### Computed volume per atom, density of states near the Fermi level and density across crystals that contain titanium

Here are calculated values for 9 crystals that contain titanium, covering volume per atom, density of states near the Fermi level and density, obtained with LDA using GPAW 26.7.0.

```
crystal       structure  volume per atom (Å³)  DOS within 0.2 eV of the Fermi level (states/eV per atom)  density (g/cm³)
TiGe           P6_3/mmc                  20.2                                                      0.251             4.96
TiMo7              C2/m                  14.9                                                      0.497            10.01
Ti2TaRu3         P4/mmm                  14.2                                                      0.527            11.29
TiAl3        Cu3Au type                  15.0                                                      0.579             3.57
TiS2             P6_3mc                  17.8                                                      0.232             3.49
ZrTiSi2          Pmc2_1                  15.7                                                      0.298             5.18
LiTiS2            P-3m1                  14.8                                                      0.470             3.33
Ti3Ta3SiGe2       P-62m                  15.4                                                      0.786            10.30
TiB2             P6/mmm                   8.2                                                      0.123             4.70
```

Comparing the density of states near the Fermi level with the volume per atom row by row, no consistent pattern shows up. TiGe has the largest volume per atom in the table at 20.2 Å³, while TiB2 has the smallest at 8.2 Å³. One thing to bear in mind is that LDA usually underestimates volumes slightly, which leaves the densities slightly too high.